## Calculated surface energy and density of states near the Fermi level of films with (110) faces

The table lists the surface energy and density of states near the Fermi level of 12 films with (110) faces, calculated with LDA in GPAW.

```json
[
  {"crystal": "ScSb(110)", "crystal structure": "rock salt", "film": "10.2 Å", "surface energy (J/m²)": 1.3, "DOS within 0.2 eV of the Fermi level (states/eV per atom)": 0.38},
  {"crystal": "VN(110)", "crystal structure": "zinc blende", "film": "13.8 Å", "surface energy (J/m²)": 1.9, "DOS within 0.2 eV of the Fermi level (states/eV per atom)": 0.81},
  {"crystal": "Hf2Cu(110)", "crystal structure": "I4/mmm", "film": "8.8 Å", "surface energy (J/m²)": 2.2, "DOS within 0.2 eV of the Fermi level (states/eV per atom)": 1.17},
  {"crystal": "LuPtBi(110)", "crystal structure": "half-Heusler", "film": "11.5 Å", "surface energy (J/m²)": 1.3, "DOS within 0.2 eV of the Fermi level (states/eV per atom)": 0.20},
  {"crystal": "TiWSi4(110)", "crystal structure": "F222", "film": "8.0 Å", "surface energy (J/m²)": 2.7, "DOS within 0.2 eV of the Fermi level (states/eV per atom)": 0.51},
  {"crystal": "SrSi2(110)", "crystal structure": "I4_1/amd", "film": "4.6 Å", "surface energy (J/m²)": 0.8, "DOS within 0.2 eV of the Fermi level (states/eV per atom)": 0.35},
  {"crystal": "Nb(110)", "crystal structure": "bcc", "film": "6.9 Å", "surface energy (J/m²)": 2.4, "DOS within 0.2 eV of the Fermi level (states/eV per atom)": 1.27},
  {"crystal": "WSi2(110)", "crystal structure": "I4/mmm", "film": "11.3 Å", "surface energy (J/m²)": 2.6, "DOS within 0.2 eV of the Fermi level (states/eV per atom)": 0.47},
  {"crystal": "InIrBi(110)", "crystal structure": "half-Heusler", "film": "4.6 Å", "surface energy (J/m²)": 0.9, "DOS within 0.2 eV of the Fermi level (states/eV per atom)": 0.62},
  {"crystal": "Si2Sn(110)", "crystal structure": "I4_1/amd", "film": "3.5 Å", "surface energy (J/m²)": 1.0, "DOS within 0.2 eV of the Fermi level (states/eV per atom)": 0.55},
  {"crystal": "CoNiSiSn(110)", "crystal structure": "P4mm", "film": "9.1 Å", "surface energy (J/m²)": 1.1, "DOS within 0.2 eV of the Fermi level (states/eV per atom)": 0.69},
  {"crystal": "Au(110)", "crystal structure": "fcc", "film": "5.7 Å", "surface energy (J/m²)": 1.9, "DOS within 0.2 eV of the Fermi level (states/eV per atom)": 0.34}
]
```

The extremes of density of states near the Fermi level are 1.27 states/eV per atom for Nb(110) and 0.20 states/eV per atom for LuPtBi(110). In this table, the density of states near the Fermi level and the surface energy show no clear relation.